I ran PBEsol calculations in the unnamed code for 9 point defects in crystals that contain oxygen and collected their maximum atomic spin moment, maximum shift of a host atom, defect formation energy and gap between filled and empty levels in the table below.

```
crystal,crystal structure,defect,max. spin moment of an atom (μB),max. shift of a host atom (Å),defect formation energy (eV),gap between filled and empty levels (eV)
NaHO,P2_1/m,"F interstitial, cell of 25 atoms",0.067,1.63,-1.6,0.000
MgZnO2,P3m1,"Zn vacancy, +2% biaxial strain in the (0001) plane, cell of 35 atoms",0.230,0.57,5.7,0.000
CsIO3,R3m,"I interstitial, cell of 36 atoms",0.328,2.02,3.2,0.674
AlPO4,I-4,"Al-on-P antisite, −1.5% biaxial strain in the (001) plane, cell of 48 atoms",0.368,0.29,5.0,0.606
Al2Ga2SnO8,C2/m,"Al vacancy, cell of 38 atoms",0.468,0.28,12.5,0.015
Sr2TiO4,Immm,"Ti vacancy, −0.75% biaxial strain in the (100) plane, cell of 34 atoms",0.590,0.22,15.2,0.000
ZrTiO4,Pmc2_1,"Ti interstitial, cell of 25 atoms",0.631,0.31,0.3,0.022
TaAlO4,Pbcn,"Ta vacancy, cell of 47 atoms",0.686,0.23,18.3,0.080
FeBO3,R-3c,"B-on-Fe antisite, cell of 40 atoms",3.637,0.34,-0.3,0.713
```

Crystals with a larger maximum shift of a host atom tend to have a lower defect formation energy, though not in every case. An example against the trend: the Zn vacancy in MgZnO2 has a larger maximum shift of a host atom than the Ti interstitial in ZrTiO4, 0.57 Å compared with 0.31 Å, and still a higher defect formation energy, 5.7 eV compared with 0.3 eV. The I interstitial in CsIO3 has the largest maximum shift of a host atom in the table, at 2.02 Å, and the Ti vacancy in Sr2TiO4 the smallest maximum shift of a host atom, at 0.22 Å. Defect energies are given for neutral defects, with atoms exchanged with the pure elements.